Results for crystals of space group Pm-3m: formation energy, density and lattice parameter a

For 7 crystals of space group Pm-3m, the formation energy, density and lattice parameter a were calculated with r2SCAN+D3(BJ)-ATM in the unnamed plane-wave code and are given below.

```
crystal  formation energy (eV/atom)  density (g/cm³)   a (Å)
ZrTa3C4                      −0.838             12.4  4.5077
Zr3TaC4                      −1.013              8.4  4.6301
La4Se3S                      −2.332              6.2  6.0312
La4SeS3                      −2.454              5.8  5.9235
Mg4Se3S                      −1.539              3.9  5.3819
Na3LiH4                      −0.320              1.4  4.6062
NaLi3H4                      −0.397              1.0  4.2316
```

Across the table, the lattice parameter a largely falls as the formation energy rises. La4Se3S has a higher formation energy than La4SeS3, −2.332 eV/atom against −2.454 eV/atom, but a larger lattice parameter a, 6.0312 Å against 5.9235 Å. This runs against the trend.